# Table: shear modulus, volume per atom and transverse speed of sound of crystals that contain phosphorus

Using UPET 0.3.1 at the PET-MAD-S 1.6 level, we calculated the shear modulus, volume per atom and transverse speed of sound of 13 crystals that contain phosphorus. The values are listed below.

| crystal | structure | shear modulus (GPa) | volume per atom (Å³) | transverse speed of sound (km/s) |
|---|---|---|---|---|
| B4As2PN | R3m | 84.66 | 11.27 | 4.394 |
| AlInBP3 | Cm | 56.62 | 18.64 | 3.941 |
| SrCaCu2P2 | P-3m1 | 49.38 | 19.47 | 3.311 |
| Al3In2As2P3 | R3m | 36.34 | 23.51 | 3.050 |
| Al5Sb2As2P | Cm | 35.66 | 24.86 | 3.084 |
| Ca3Ag3BiP2 | P-6 | 34.54 | 21.99 | 2.400 |
| GaIn5P6 | P3m1 | 32.75 | 24.81 | 2.660 |
| Ga2InSbAsP | Pmn2_1 | 32.75 | 25.45 | 2.500 |
| GaIn2As2P | P3m1 | 30.59 | 25.65 | 2.430 |
| Sr2PH | P4/mmm | 27.86 | 25.00 | 2.845 |
| GaAuAsP | Pm | 19.69 | 21.85 | 1.668 |
| Hg2GeSnSb3P | P1 | 19.39 | 30.68 | 1.702 |
| NaCdP | P6_3mc | 16.76 | 25.26 | 2.144 |

As the transverse speed of sound becomes higher, the shear modulus mostly becomes higher too, with some exceptions. Compare Sr2PH with Ca3Ag3BiP2: Sr2PH has the higher transverse speed of sound (2.845 km/s against 2.400 km/s) but the lower shear modulus (27.86 GPa against 34.54 GPa). Whether all of these crystals can be made is not something this type of calculation can answer, and some exist only on paper.